**Crystals that contain phosphorus and their calculated formation energy, isotopically pure lattice thermal conductivity at 300 K, mean nearest-neighbour distance and density**

The table below contains 6 crystals that contain phosphorus, together with their formation energy, isotopically pure lattice thermal conductivity at 300 K, mean nearest-neighbour distance and density as calculated in UPET with PET-OMat-S.

| crystal | structure | formation energy (eV/atom) | lattice thermal conductivity at 300 K, single isotopes (W/(m K)) | mean nearest-neighbour distance (Å) | density (g/cm³) |
|---|---|---|---|---|---|
| LiCdPS4 | I-4 | −0.6416 | 2 | 2.190 | 2.72 |
| AlGa2P3 | I-4m2 | −0.4903 | 42 | 2.383 | 3.44 |
| BP | R-3m | −0.3327 | 386 | 1.869 | 2.94 |
| Ga2PN | Pmc2_1 | −0.3059 | 49 | 2.095 | 4.82 |
| Ga2In2AsP3 | Pmm2 | −0.2889 | 23 | 2.462 | 4.59 |
| In2AsP | P3m1 | −0.2226 | 30 | 2.610 | 4.97 |

- Of all crystals listed, In2AsP has the highest formation energy (−0.2226 eV/atom), while LiCdPS4 has the lowest (−0.6416 eV/atom).
- In most cases, the crystals with a higher density are also those with a higher formation energy.
- The tendency does not hold for every pair. For AlGa2P3, the density is higher than for BP (3.44 g/cm³ and 2.94 g/cm³), but the formation energy is lower (−0.4903 eV/atom and −0.3327 eV/atom).